Computed density, mean nearest-neighbour distance, formation energy and effective hole mass for a set of crystals of four elements

The following table contains calculated values of density, mean nearest-neighbour distance, formation energy and effective hole mass for 10 crystals of four elements. The calculations were carried out in VASP with r2SCAN.

| crystal | structure | density (g/cm³) | mean nearest-neighbour distance (Å) | formation energy (eV/atom) | hole mass (mₑ) |
|---|---|---|---|---|---|
| Al2GaBiO6 | R3 | 6.992 | 1.938 | -2.41 | 1.723 |
| Mg3CdSe2S2 | Pm | 3.380 | 2.500 | -1.36 | 0.708 |
| HfTiSn2O6 | Amm2 | 6.917 | 1.966 | -2.63 | 0.519 |
| Zn2Pb3Te4Se | C2/m | 6.900 | 2.733 | -0.43 | 0.415 |
| Y3Sc2InN6 | Cm | 5.782 | 2.312 | -1.70 | 0.415 |
| CaMgPb2P4 | P222_1 | 4.359 | 2.627 | -0.26 | 0.383 |
| Zn3Cd3Te4S2 | Pm | 5.393 | 2.554 | -0.60 | 0.246 |
| Cd6Te4SeS | C222 | 5.541 | 2.716 | -0.61 | 0.220 |
| Pb6Te3SeS2 | Cm | 7.806 | 2.997 | -0.57 | 0.180 |
| AlGa2In3Sb6 | P1 | 5.367 | 2.700 | -0.22 | 0.075 |

As a rule, crystals with a higher formation energy are seen to have a larger mean nearest-neighbour distance as well, although there are exceptions. The trend does not hold everywhere. Compared with Pb6Te3SeS2, AlGa2In3Sb6 has a higher formation energy (-0.22 eV/atom against -0.57 eV/atom), but its mean nearest-neighbour distance is smaller (2.700 Å against 2.997 Å). When the mean formation energy is taken separately, -0.42 eV/atom is obtained for the 3 crystals that contain lead and -1.36 eV/atom for the others.